### Computed mean nearest-neighbour distances for crystals that contain cobalt

I calculated the mean nearest-neighbour distances of 17 crystals that contain cobalt with PET-MAD-S 1.6 in UPET 0.3.1, and the table below lists the results. The mean atomic mass is fixed by the formula, so it is not part of the calculated results.

```
crystal	mean nearest-neighbour distance (Å)	mean atomic mass (u)
CoBiTe (P2/m)	2.56	131.84
TaCo3Ru3W (P4mm)	2.59	105.60
CoTe2 (Pnnm)	2.57	104.71
Zr4CoAu (I422)	2.78	103.47
CoSb2 (P2_1/c)	2.53	100.82
TaNbCo5Ru (Pmm2)	2.56	83.70
CoGe2 (Cmce)	2.44	68.06
Co2Ge (P6_3/mmc)	2.34	63.50
CoMoSi (P-62m)	2.36	60.99
MnCo (WC type)	2.42	56.94
CoNi2Cu3P3 (Amm2)	2.26	51.10
CoNi2S4 (spinel)	2.16	43.51
CoNiSi2 (P2_1)	2.31	43.45
AlCo (CsCl type)	2.44	42.96
CoNi3Si8 (C2/m)	2.30	38.31
Al5Co2 (P6_3/mmc)	2.37	36.11
Li2VCo3O8 (R-3m)	1.89	26.40
```

The mean nearest-neighbour distance of Zr4CoAu, 2.78 Å, is the largest mean nearest-neighbour distance here, while that of Li2VCo3O8, 1.89 Å, is the smallest mean nearest-neighbour distance. Crystals with a higher mean atomic mass mostly have a larger mean nearest-neighbour distance as well, though not in every case. One exception is CoNi2Cu3P3: its mean atomic mass is higher than that of Al5Co2 (51.10 u against 36.11 u), yet its mean nearest-neighbour distance is smaller (2.26 Å against 2.37 Å). There is one more case of this kind. Although the mean atomic mass of Co2Ge (63.50 u) is higher than that of AlCo (42.96 u), the mean nearest-neighbour distance of Co2Ge is smaller, 2.34 Å compared with 2.44 Å for AlCo.

I should keep in mind that some of these crystals are only hypothetical. The calculations say nothing about whether they can be made.